# Elastic constant C12 and density of crystals of three elements from calculation

The following table reports calculated elastic constant C12 and density for 15 crystals of three elements, obtained with LDA in CP2K 2026.2.

<table>
<tr><th>crystal</th><th>structure</th><th>C12 (GPa)</th><th>density (g/cm³)</th></tr>
<tr><td>SiSnS4</td><td>P-4m2</td><td>1</td><td>3.50</td></tr>
<tr><td>MgZnTe2</td><td>R3m</td><td>32</td><td>4.76</td></tr>
<tr><td>ZrSeS</td><td>P3m1</td><td>28</td><td>5.00</td></tr>
<tr><td>CdH2O2</td><td>P-3m1</td><td>67</td><td>5.23</td></tr>
<tr><td>AlGa2Sb3</td><td>I-4m2</td><td>21</td><td>5.26</td></tr>
<tr><td>Ge2SeS</td><td>R-3m</td><td>29</td><td>5.39</td></tr>
<tr><td>CsSnAs</td><td>P6_3mc</td><td>21</td><td>5.39</td></tr>
<tr><td>YScAs2</td><td>P4/mmm</td><td>82</td><td>5.54</td></tr>
<tr><td>Ge2Sb2Se5</td><td>P-3m1</td><td>28</td><td>6.13</td></tr>
<tr><td>KBiO3</td><td>cubic perovskite</td><td>15</td><td>6.63</td></tr>
<tr><td>Y2InN3</td><td>P-3m1</td><td>112</td><td>6.90</td></tr>
<tr><td>In3BN4</td><td>P-43m</td><td>144</td><td>6.98</td></tr>
<tr><td>Mo2Te3Se</td><td>P-3m1</td><td>38</td><td>7.72</td></tr>
<tr><td>TiZnNi2</td><td>Heusler</td><td>188</td><td>8.15</td></tr>
<tr><td>ZnNi2Ge</td><td>Heusler</td><td>185</td><td>9.32</td></tr>
</table>

The highest density in the table belongs to ZnNi2Ge (9.32 g/cm³) and the lowest density to SiSnS4 (3.50 g/cm³). In general, the elastic constant C12 increases with the density, so that a higher density mostly goes along with a higher elastic constant C12. This trend is not without exceptions. KBiO3 has a higher density than MgZnTe2 (6.63 g/cm³ against 4.76 g/cm³), yet its elastic constant C12 is lower (15 GPa against 32 GPa). The mean density is 4.63 g/cm³ among the 3 crystals that contain sulfur and 6.50 g/cm³ among the remaining ones. LDA usually gives volumes slightly smaller than measured, and so densities slightly too high.